### A comparison of layer spacing and effective hole mass in sheets that contain molybdenum

In the following table, 8 sheets that contain molybdenum are compared by their layer spacing and effective hole mass. These values come from calculations with r2SCAN+D3(BJ) in the unnamed code.

```
crystal,form,layer spacing (Å),hole mass (mₑ)
W2MoSeS5,2 layers,6.28,1.02
MoS2,2 layers,6.19,1.03
NbReMoS6,3 layers,6.18,1.06
WMoSe3S,3 layers,6.47,1.10
WMoSe2S2,2 layers,6.35,1.19
Mo2SeS3,2 layers,6.29,1.19
Mo3TeSeS4,2 layers,6.52,1.53
CdMoTeO6,2 layers,9.05,3.87
```

On the whole, the layer spacing tends to be larger where the effective hole mass is larger. NbReMoS6 departs from this tendency: its effective hole mass is larger than that of W2MoSeS5 (1.06 mₑ against 1.02 mₑ), yet its layer spacing is smaller (6.18 Å against 6.28 Å).